## Formation energy, volume per atom and density calculated for crystals of space group P3m1

Using GPAW, we computed the formation energy, volume per atom and density of 9 crystals of space group P3m1 at the PBE+D3(BJ) level. The results are listed in the table. Unlike the other columns, the mean atomic mass does not result from the calculations and is obtained from the formula alone.

| crystal | formation energy (eV/atom) | mean atomic mass (u) | volume per atom (Å³) | density (g/cm³) |
|---|---|---|---|---|
| Sn3Se2S4 | -0.485 | 71.4 | 23.4 | 5.061 |
| Zn2AsBr | -0.229 | 71.4 | 25.4 | 4.673 |
| GeSn4Se5S5 | -0.398 | 73.5 | 23.3 | 5.249 |
| Nb2TeSeS2 | -0.899 | 76.1 | 20.7 | 6.104 |
| HfTa2SeS5 | -1.259 | 86.6 | 19.9 | 7.225 |
| Re2Se3S | -0.184 | 106.9 | 18.3 | 9.707 |
| Hf3TeSe5 | -1.246 | 117.5 | 24.9 | 7.825 |
| GaTlTeSe | -0.220 | 120.2 | 30.1 | 6.630 |
| ZrHfTiTe6 | -0.799 | 120.4 | 27.1 | 7.379 |

Of all entries, the density is highest for Re2Se3S, at 9.707 g/cm³, and lowest for Zn2AsBr, at 4.673 g/cm³. A higher mean atomic mass is, for most of the crystals, accompanied by a higher density. Comparing GaTlTeSe and Re2Se3S shows a deviation from this behaviour, since GaTlTeSe combines a higher mean atomic mass (120.2 u against 106.9 u) with a density that is lower (6.630 g/cm³ against 9.707 g/cm³). The lower density of GaTlTeSe despite its heavier atoms follows from the room they occupy: the volume per atom is 30.1 Å³, against 18.3 Å³ for Re2Se3S. As density equals the mean atomic mass divided by the volume per atom, the larger volume outweighs the larger mass.